The table lists the mean nearest-neighbour distance and Debye temperature of 19 crystals of space group Cm, calculated with MACE-MPA-0 in MACE.

| crystal | mean nearest-neighbour distance (Å) | elastic Debye temperature (K) |
|---|---|---|
| Zn2Al3InO8 | 1.93 | 568.72 |
| ZrTaNb2N4 | 2.21 | 567.88 |
| ZrHf2TiN4 | 2.22 | 537.67 |
| Zr2HfMoC2N2 | 2.23 | 483.70 |
| TiTa5N3 | 2.14 | 392.80 |
| Zr2Ta3NbN3 | 2.18 | 390.40 |
| Al3Ga2As3P2 | 2.41 | 380.62 |
| Al6Ga2As7P | 2.45 | 356.92 |
| Si5Ge6Sn | 2.43 | 340.34 |
| FeCoPd2 | 2.55 | 334.66 |
| Nb5Se3S | 2.62 | 329.69 |
| AlGa3In2As3P3 | 2.45 | 311.74 |
| Ti2SnPb3O9 | 2.02 | 309.47 |
| Al2CoPd6 | 2.59 | 300.75 |
| Al2BSb2As | 2.31 | 289.04 |
| Al2GaSb2As | 2.55 | 271.76 |
| Zn3Cd5S8 | 2.44 | 249.46 |
| ZnHg3Se4 | 2.60 | 152.63 |
| Si3Sn3Pb4 | 2.64 | 137.84 |

- Across the table, the mean nearest-neighbour distance ranged from 1.93 Å for Zn2Al3InO8 to 2.64 Å for Si3Sn3Pb4.
- Crystals with a larger mean nearest-neighbour distance mostly had a lower Debye temperature.
- Against this, Al3Ga2As3P2 had a larger mean nearest-neighbour distance than Ti2SnPb3O9 (2.41 Å and 2.02 Å), while its Debye temperature was higher (380.62 K and 309.47 K).
- The comparison of Nb5Se3S with Zn3Cd5S8 also went against the tendency: with the larger mean nearest-neighbour distance of the two (2.62 Å against 2.44 Å), Nb5Se3S still had the higher Debye temperature (329.69 K against 249.46 K).
- For Nb5Se3S the mean nearest-neighbour distance was 2.62 Å and the Debye temperature 329.69 K. For Si3Sn3Pb4 the mean nearest-neighbour distance was close, at 2.64 Å, but the Debye temperature was 137.84 K.